### Calculated lattice parameter a and elastic constant C12 for crystals of space group P3m1

Using Quantum ESPRESSO 7.5 and the PBE method, we computed the lattice parameter a and elastic constant C12 for 14 crystals of space group P3m1, and the table gathers them in one place. It is worth keeping in mind that such calculations cannot tell whether every one of these crystals can be produced. Some of them are known only from theory.

```
crystal     a (Å)  C12 (GPa)
GaIn2Sb3   4.6002      25.01
LaBiS3     4.5852      48.12
GaIn2As3   4.2736      33.29
Cd3HgSeS3  4.2552      42.02
GaAlAs2    4.0474      41.28
Zn2CdHgS4  4.0163      43.70
AlGa2AsP2  3.9492      42.93
LaLuO3     3.7537     137.81
ScInN2     3.5588     110.42
AlB2AsP2   3.4830      44.31
GaInN2     3.3926      94.57
ZrSiC2     3.3253      90.41
HfSiC2     3.3207      89.42
MgGeN2     3.2440      88.32
```

There is a general tendency in the table for a larger lattice parameter a to go along with a lower elastic constant C12. The tendency does not hold everywhere. Compared with MgGeN2, LaLuO3 has a larger lattice parameter a (3.7537 Å against 3.2440 Å) but a higher elastic constant C12 (137.81 GPa against 88.32 GPa).